For 6 crystals of space group Pm that contain bromine I give here the band gap, lattice parameter b, electronic permittivity and lattice parameter a. The values come from my own calculations with r2SCAN, run in the unnamed code.

```
crystal       band gap (eV)  b (Å)  electronic relative permittivity  a (Å)
Cs4Sn4BrCl11           3.37  4.320                             3.436  9.116
Cs4Sn4Br5Cl7           3.23  4.385                             3.556  9.329
Cs3RbPb4Br12           3.26  4.602                             3.649  9.791
CsRb3Pb4Br12           3.23  4.591                             3.679  9.639
Bi4IBr3O4              2.58  3.952                             6.018  7.477
Bi4I3BrO4              2.31  4.046                             6.496  7.547
```

I find no exception: each crystal holds the same place whether I rank by lattice parameter b or by lattice parameter a. The largest lattice parameter b in the table belongs to Cs3RbPb4Br12 (4.602 Å), the smallest to Bi4IBr3O4 (3.952 Å).